# Calculated Fermi velocity and density of states near the Fermi level for crystals that contain selenium

The table below lists the Fermi velocity and density of states near the Fermi level of 12 crystals that contain selenium, all calculated with PBEsol in GPAW.

```json
[
  {"crystal": "GaAuSe2 (P3m1)", "mean Fermi velocity (×10⁵ m/s)": 2.997, "DOS within 0.2 eV of the Fermi level (states/eV per atom)": 0.30},
  {"crystal": "AlAuSe2 (R3m)", "mean Fermi velocity (×10⁵ m/s)": 3.487, "DOS within 0.2 eV of the Fermi level (states/eV per atom)": 0.16},
  {"crystal": "LiTiSe2 (P-3m1)", "mean Fermi velocity (×10⁵ m/s)": 3.494, "DOS within 0.2 eV of the Fermi level (states/eV per atom)": 0.56},
  {"crystal": "ZnSe (NiAs type)", "mean Fermi velocity (×10⁵ m/s)": 3.538, "DOS within 0.2 eV of the Fermi level (states/eV per atom)": 0.16},
  {"crystal": "CuPtSeO (R3m)", "mean Fermi velocity (×10⁵ m/s)": 3.797, "DOS within 0.2 eV of the Fermi level (states/eV per atom)": 0.64},
  {"crystal": "CuSbSe2 (P3m1)", "mean Fermi velocity (×10⁵ m/s)": 3.998, "DOS within 0.2 eV of the Fermi level (states/eV per atom)": 0.49},
  {"crystal": "Ni2TeSe (P-6m2)", "mean Fermi velocity (×10⁵ m/s)": 4.359, "DOS within 0.2 eV of the Fermi level (states/eV per atom)": 0.63},
  {"crystal": "HgPbSe2 (R-3m)", "mean Fermi velocity (×10⁵ m/s)": 4.971, "DOS within 0.2 eV of the Fermi level (states/eV per atom)": 0.18},
  {"crystal": "AuSe (C2/m)", "mean Fermi velocity (×10⁵ m/s)": 5.215, "DOS within 0.2 eV of the Fermi level (states/eV per atom)": 0.17},
  {"crystal": "NiCuTeSe (R3m)", "mean Fermi velocity (×10⁵ m/s)": 5.521, "DOS within 0.2 eV of the Fermi level (states/eV per atom)": 0.61},
  {"crystal": "HgPbTeSe (P4/mmm)", "mean Fermi velocity (×10⁵ m/s)": 6.670, "DOS within 0.2 eV of the Fermi level (states/eV per atom)": 0.27},
  {"crystal": "Ag2PSe (R-3m)", "mean Fermi velocity (×10⁵ m/s)": 7.276, "DOS within 0.2 eV of the Fermi level (states/eV per atom)": 0.50}
]
```

- Look at LiTiSe2 and ZnSe: Fermi velocity of 3.494 ×10⁵ m/s and 3.538 ×10⁵ m/s, nearly equal, density of states near the Fermi level of 0.56 states/eV per atom and 0.16 states/eV per atom, clearly not.
- Within this table, knowing the Fermi velocity doesn't help much in guessing the density of states near the Fermi level.
- The 3 crystals that contain copper have a mean density of states near the Fermi level of 0.58 states/eV per atom, the others one of 0.33 states/eV per atom.